Maximum atomic spin moment and density of states near the Fermi level of crystals that contain titanium

For 7 crystals that contain titanium, the maximum atomic spin moment and density of states near the Fermi level were calculated with PBE using CP2K. The results are given in the table. Prior to these calculations, the crystal structures were relaxed with PBE+D3(BJ). Values of the mean atomic mass were obtained from the formula, not from the calculations.

| crystal | structure | mean atomic mass (u) | max. spin moment of an atom (μB) | DOS within 0.2 eV of the Fermi level (states/eV per atom) |
|---|---|---|---|---|
| TiPt2Te5Se | P3m1 | 128.3 | 0.60 | 0.399 |
| Ti2VTe3Se3 | P3m1 | 85.2 | 1.52 | 0.501 |
| TiTeS | P-6m2 | 69.2 | 0.23 | 0.739 |
| TiN | I4/mmm | 30.9 | 0.13 | 0.619 |
| TiWTe2S2 | P-6m2 | 91.8 | 0.23 | 0.567 |
| TiWTeS3 | P3m1 | 75.9 | 0.46 | 0.574 |
| TiVS4 | P-3m1 | 37.8 | 0.92 | 0.361 |

The maximum atomic spin moment tends to decrease as the density of states near the Fermi level increases: crystals whose density of states near the Fermi level is higher mostly have a smaller maximum atomic spin moment. One deviation concerns Ti2VTe3Se3 and TiPt2Te5Se: with 0.501 states/eV per atom against 0.399 states/eV per atom, Ti2VTe3Se3 has the higher density of states near the Fermi level, yet its maximum atomic spin moment, 1.52 μB, is larger than the 0.60 μB of TiPt2Te5Se. With 1.52 μB, the maximum atomic spin moment of Ti2VTe3Se3 is the largest in the set. With 0.13 μB, that of TiN is the smallest. The calculations give no information on the synthesizability of all of these crystals. Several exist only as computed structures.